## Table of ionisation energy, electron affinity and band gap for films with (001) faces

I ran PBE+D3 calculations in GPAW 26.7.0 for 6 films with (001) faces. The table gives their ionisation energy, electron affinity and band gap. The geometries come from an earlier relaxation with PBEsol. That is not the method behind the values here.

```
crystal         crystal structure    film  ionisation energy (eV)  electron affinity (eV)  band gap (eV)
TeO2(001)                P4_32_12   9.3 Å                     5.3                    2.82            2.4
NaBr(001)               rock salt   5.9 Å                     6.5                    2.12            4.4
Na5Br2Cl3(001)               C2/m  12.8 Å                     6.6                    2.03            4.5
BiAsO4(001)                I4_1/a  11.6 Å                     6.9                    4.38            2.5
BeO(001)                 P4_2/mnm   6.7 Å                     6.9                    1.60            5.3
SiO2(001)                P4_12_12   7.0 Å                     7.8                    3.84            4.0
```

Crystals with a larger band gap mostly have a smaller electron affinity. It is a tendency, not a strict rule. Against this, BiAsO4(001) has a larger band gap than TeO2(001) (2.5 eV against 2.4 eV). Its electron affinity, 4.38 eV, is larger than that of TeO2(001), 2.82 eV. BeO(001) comes out with the largest band gap, 5.3 eV. At the other end is TeO2(001), with 2.4 eV.